The table summarizes PBEsol results from GPAW for the electron affinity, minimum direct gap, surface energy and ionisation energy of 8 films that contain antimony.

\begin{tabular}{lrrrrrr}
\hline
crystal & crystal structure & film & electron affinity (eV) & minimum direct gap (eV) & surface energy (J/m²) & ionisation energy (eV) \\
\hline
IrSbTe(100) & Pca2\_1 & 12.8 Å & 4.68 & 0.4 & 1.18 & 4.848 \\
In3Sb2P(010) & Imm2 & 13.4 Å & 4.24 & 0.3 & 0.45 & 4.584 \\
In2BSb3(100) & Imm2 & 8.4 Å & 4.33 & 0.2 & 0.41 & 4.520 \\
AlGaInSb3(11-20) & P3m1 & 8.9 Å & 4.02 & 1.1 & 0.50 & 4.713 \\
CdSnSb2(11-20) & P3m1 & 9.2 Å & 4.34 & 0.4 & 0.35 & 4.635 \\
GaSb(110) & zinc blende & 4.3 Å & 3.92 & 1.3 & 0.47 & 4.854 \\
SrCaSbI(110) & P4/mmm & 16.5 Å & 3.24 & 0.2 & 0.28 & 3.460 \\
AlSb(110) & zinc blende & 15.2 Å & 4.39 & 1.2 & 0.64 & 4.864 \\
\hline
\end{tabular}

- Of all entries, IrSbTe(100) shows the highest surface energy, 1.18 J/m², and SrCaSbI(110) the lowest, 0.28 J/m².
- Broadly, crystals with a higher ionisation energy also tend to have a higher surface energy.
- CdSnSb2(11-20) does not fit this tendency: its ionisation energy is higher than that of In3Sb2P(010) (4.635 eV against 4.584 eV), yet its surface energy is lower (0.35 J/m² against 0.45 J/m²).
- With an ionisation energy of 4.848 eV for IrSbTe(100) and 4.864 eV for AlSb(110), the two are almost alike in this respect, but their surface energy is quite different: 1.18 J/m² against 0.64 J/m².